**Maximum zone-centre phonon frequency without LO shift, mean nearest-neighbour distance and minimum optical phonon frequency across crystals that contain phosphorus**

The table below lists maximum zone-centre phonon frequency without LO shift, mean nearest-neighbour distance and minimum optical phonon frequency for 11 crystals that contain phosphorus. These are calculated values, obtained with MACE-MPA-0 using MACE. The mean atomic mass column comes from the chemical formula alone, not from the calculations.

| crystal | mean atomic mass (u) | max. phonon at Γ, no LO shift (cm⁻¹) | mean nearest-neighbour distance (Å) | min. optical phonon at Γ (cm⁻¹) |
|---|---|---|---|---|
| Al5AsP3N (R3m) | 32 | 669 | 2.2436 | 63.6 |
| In5As2P2N (R3m) | 80 | 510 | 2.4786 | 31.4 |
| Ba4BiPSe (I4mm) | 124 | 197 | 3.1296 | -62.3 |
| AlIn4As3P2 (R3m) | 77 | 398 | 2.5629 | 33.7 |
| Mo2AsP (P-6m2) | 74 | 275 | 2.4610 | 142.5 |
| NiAsP (Pca2_1) | 55 | 329 | 2.2957 | 114.3 |
| B6As3P2N (P3m1) | 30 | 832 | 1.9285 | -220.2 |
| AlGa5P4N2 (Cm) | 44 | 437 | 2.1524 | 83.3 |
| B2AsP (P-4m2) | 32 | 576 | 2.0039 | 216.0 |
| Al3SbAsP (Cm) | 51 | 391 | 2.4414 | 84.2 |
| Si2Ge3SnP8 (Pm) | 46 | 494 | 2.3114 | -123.7 |

In most cases, a crystal whose mean atomic mass is higher also has a mean nearest-neighbour distance that is larger. In5As2P2N and AlIn4As3P2 are a case where the trend breaks. Although In5As2P2N has the higher mean atomic mass, at 80 u versus 77 u, its mean nearest-neighbour distance is smaller, at 2.4786 Å versus 2.5629 Å. Looking at the mean nearest-neighbour distance, the range runs from 1.9285 Å for B6As3P2N up to 3.1296 Å for Ba4BiPSe. If you see a negative number among the phonon frequencies, read it as an imaginary frequency. That tells you the structure is not stable as it stands.